For 11 crystals that contain caesium I computed the volume per atom and density with CHGNet 0.3.0+D3(BJ) in the chgnet package, and the results are collected in the table below.

```
crystal            structure  volume per atom (Å³)  density (g/cm³)
CsKMnF4                 I4mm                  18.4             3.90
CsPbF3      cubic perovskite                  23.0             5.73
Cs2ScAgCl6             Fm-3m                  28.5             3.68
Cs2ScAgCl6            P4/mmm                  29.1             3.61
Cs2NaInCl6             Fm-3m                  29.6             3.46
Cs2NaYCl6              Fm-3m                  30.8             3.18
Cs2InAuBr6             Fm-3m                  33.5             5.25
Cs4HBr2F                Cmmm                  36.3             4.06
Cs2ScInBr6             Fm-3m                  38.6             3.89
Cs2InBiBr6             Fm-3m                  41.2             4.31
CsPbBr3     cubic perovskite                  42.2             4.56
```

Of all the entries, CsPbBr3 shows the largest volume per atom (42.2 Å³) and CsKMnF4 the smallest (18.4 Å³). In this table the density and the volume per atom show no clear relation to each other. For reference, density equals mean atomic mass over volume per atom. If the mass is in u and the volume in Å³, a factor of 1.6605 converts the result to g/cm³. CsKMnF4 and Cs2ScInBr6 are close in density (3.90 g/cm³ compared with 3.89 g/cm³) while their volume per atom values, 18.4 Å³ and 38.6 Å³, are well apart. For the 5 crystals that contain bromine, the mean volume per atom is 38.4 Å³. The rest of the table averages 26.6 Å³.